## Calculated volume per atom and density of crystals of three elements

For 9 crystals of three elements, we calculated the volume per atom and density with r2SCAN as implemented in VASP.

```
crystal	structure	volume per atom (Å³)	density (g/cm³)
Zr2GeO6	C222	22.5	2.88
MgZnS2	P-4m2	21.1	3.03
Al3InN4	P3m1	11.6	4.50
LuAl8Cu4	I4/mmm	14.8	5.58
Ni8Si7Ge	Pm	12.1	6.35
ScInN2	C2/m	12.1	6.44
HfSnO4	P-42_1m	12.3	8.13
In2Ag9Sn	P-3m1	18.5	9.85
In5AgAu4	Pm	21.8	11.21
```

For these crystals, knowing the volume per atom says little about the density. We compute the density from the mean atomic mass and the volume per atom. The mass in u is divided by the volume in Å³. The quotient, multiplied by 1.6605, is the density in g/cm³. Zr2GeO6 shows the largest volume per atom, 22.5 Å³. At the other end, Al3InN4 has the smallest volume per atom, 11.6 Å³.